## Calculated defect formation energy, maximum shift of a host atom and gap between filled and empty levels for silicon interstitials in crystals that contain oxygen

What you see in the table are the defect formation energy, maximum shift of a host atom and gap between filled and empty levels of 7 silicon interstitials in crystals that contain oxygen, calculated with PBEsol using VASP 6.6.1.

```
crystal     crystal structure                             defect  defect formation energy (eV)  max. shift of a host atom (Å)  gap between filled and empty levels (eV)
SiGeO4                   P2_1  Si interstitial, cell of 25 atoms                           0.7                           2.16                                      1.57
Si3GeO8                    C2  Si interstitial, cell of 25 atoms                           1.8                           1.90                                      2.49
ZnCdSiO4           I2_12_12_1  Si interstitial, cell of 29 atoms                           2.8                           1.32                                      0.82
SiPb6O8                P6_3mc  Si interstitial, cell of 31 atoms                          -0.2                           0.85                                      0.40
La2Ti2SiO9               C2/m  Si interstitial, cell of 29 atoms                           2.8                           0.84                                      0.00
Si2N2O                 Cmc2_1  Si interstitial, cell of 31 atoms                           5.1                           0.59                                      2.25
Mg4SiGeO8                P3m1  Si interstitial, cell of 29 atoms                           3.2                           0.47                                      1.03
```

Roughly speaking, the crystals with the larger maximum shift of a host atom are the ones with the lower defect formation energy, though there are exceptions. The Si interstitial in Si3GeO8 and the Si interstitial in SiPb6O8 go against the trend. The Si interstitial in Si3GeO8 has the larger maximum shift of a host atom of the two (1.90 Å versus 0.85 Å), but its defect formation energy of 1.8 eV is higher than the -0.2 eV we get for the Si interstitial in SiPb6O8. The defects are neutral, and their energies are for atoms exchanged with the pure elements.